# The density, elastic constant C13 and elastic constant C11 of crystals of space group P-6m2

Listed are 12 crystals of space group P-6m2 with their density, elastic constant C13 and elastic constant C11, each calculated with PET-MAD-S 1.6 in UPET 0.3.1.

| crystal | density (g/cm³) | C13 (GPa) | C11 (GPa) |
|---|---|---|---|
| Ta4NbC5 | 12.55 | 127.8 | 404.5 |
| Ta2NbCN2 | 12.37 | 131.4 | 510.8 |
| HfMo2N3 | 10.73 | 213.9 | 430.1 |
| HfNbC2 | 10.31 | 161.0 | 420.1 |
| ZrHfMo2N4 | 9.78 | 92.1 | 428.0 |
| InCuPd2 | 9.10 | 107.3 | 99.8 |
| InAg2Sn | 8.74 | 49.3 | 70.2 |
| TiNb5N6 | 7.85 | 61.9 | 488.9 |
| SnPbAs2 | 6.52 | 18.0 | 52.7 |
| LuZn3As2P | 5.29 | 10.1 | 91.7 |
| La2Be3As4 | 4.62 | 27.5 | 119.1 |
| BaYMg4 | 2.98 | 14.5 | 52.9 |

The elastic constant C13 and the density tend to increase together across the table. The tendency does not hold for HfMo2N3 and Ta4NbC5: the elastic constant C13 of HfMo2N3 is higher (213.9 GPa against 127.8 GPa), but its density, 10.73 g/cm³, is lower than that of Ta4NbC5, 12.55 g/cm³. Averaged over the 3 crystals that contain hafnium, the elastic constant C13 is 155.7 GPa, against 60.9 GPa for the rest.